**Crystals that contain iron: mean nearest-neighbour distance, minimum optical phonon frequency and longitudinal speed of sound**

Below are 10 crystals that contain iron. For each one the table gives the mean nearest-neighbour distance, minimum optical phonon frequency and longitudinal speed of sound, as calculated with rigid-ion Morse in LAMMPS 22 Jul 2025.

| crystal | mean nearest-neighbour distance (Å) | min. optical phonon at Γ (cm⁻¹) | longitudinal speed of sound (km/s) |
|---|---|---|---|
| BaFe2SnO6 (R3) | 2.0386 | 115.5 | 6.1 |
| BaZrFe2O6 (R3) | 2.0489 | 120.5 | 6.4 |
| CaZnFe4O8 (R3m) | 1.9574 | 148.5 | 7.3 |
| SrTiFe2O6 (R3) | 1.9715 | 143.3 | 7.3 |
| CaMgFe4O8 (R3m) | 1.9629 | 147.8 | 7.5 |
| CrFe3O6 (R3) | 1.9160 | 218.0 | 8.4 |
| CrFeO3 (R32) | 1.9276 | 222.6 | 8.5 |
| CrFeO3 (R3c) | 1.9218 | 223.6 | 8.5 |
| Cr3FeO6 (R3) | 1.9330 | 229.1 | 8.6 |
| AlFeO3 (R32) | 1.8641 | 227.9 | 9.3 |

The table spans longitudinal speed of sound values from 6.1 km/s for BaFe2SnO6 up to 9.3 km/s for AlFeO3. There is a general tendency for the longitudinal speed of sound to be higher in crystals whose minimum optical phonon frequency is higher. Exceptions exist. For CaZnFe4O8, the minimum optical phonon frequency is 148.5 cm⁻¹ and the longitudinal speed of sound 7.3 km/s, for CaMgFe4O8 they are 147.8 cm⁻¹ and 7.5 km/s, so the minimum optical phonon frequency of CaZnFe4O8 is higher while its longitudinal speed of sound is lower.